The ionisation energy, minimum direct gap and electron affinity of the 7 films that contain germanium in the following table are calculated values, obtained with revPBE as implemented in SIESTA 5.4.2. Each structure entered these calculations after a prior relaxation with PBEsol.

| crystal | crystal structure | film | ionisation energy (eV) | minimum direct gap (eV) | electron affinity (eV) |
|---|---|---|---|---|---|
| Si2Ge3Sn(11-20) | P3m1 | 6.1 Å, H-capped | 4.582 | 1.65 | 2.9 |
| Si3Ge(010) | Cc | 6.7 Å, H-capped | 4.191 | 0.98 | 3.5 |
| MgGeO3(100) | C2/m | 6.2 Å | 7.630 | 3.84 | 3.9 |
| ZnBeGeSnP4(100) | I-4 | 8.1 Å | 4.745 | 0.87 | 4.0 |
| CdGeP2(110) | I-42d | 10.1 Å | 5.169 | 1.14 | 4.2 |
| TiGe2O6(001) | C2 | 17.3 Å | 8.096 | 3.70 | 4.5 |
| SiGeO4(001) | P-42_1m | 11.2 Å | 6.139 | 0.90 | 5.2 |

Of all the crystals in the table, SiGeO4(001) shows the largest electron affinity (5.2 eV) and Si2Ge3Sn(11-20) the smallest (2.9 eV). There is a general tendency for the electron affinity to be larger in crystals whose ionisation energy is higher. MgGeO3(100) and CdGeP2(110) go against this: MgGeO3(100) has the higher ionisation energy of the two (7.630 eV against 5.169 eV), yet its electron affinity is smaller (3.9 eV against 4.2 eV).